Crystals of two elements: minimum direct gap and effective hole mass

In this section we compare 7 crystals of two elements. With PW91 in FLEUR, we calculate their minimum direct gap and effective hole mass, which the table lists. The crystal structures come from an earlier relaxation with r2SCAN. Unlike the other columns, the mean atomic mass is not a calculated result but follows from the formula.

```
crystal	structure	mean atomic mass (u)	minimum direct gap (eV)	hole mass (mₑ)
Li2Te	antifluorite	47	3.17	0.471
BaS	rock salt	85	2.36	0.597
BaO2	I4/mmm	56	2.34	2.875
ZnS	wurtzite	49	2.18	0.438
AlSb	zinc blende	74	1.41	0.173
CdS	wurtzite	72	1.13	0.336
PbS	rock salt	120	0.43	0.136
```

The effective hole mass ranges from 0.136 mₑ for PbS up to 2.875 mₑ for BaO2. As a rule, the table shows a larger minimum direct gap for crystals whose effective hole mass is larger. The trend breaks for BaO2 and Li2Te. Although the effective hole mass of BaO2 is larger (2.875 mₑ, compared with 0.471 mₑ for Li2Te), the minimum direct gap of BaO2 is smaller (2.34 eV, compared with 3.17 eV).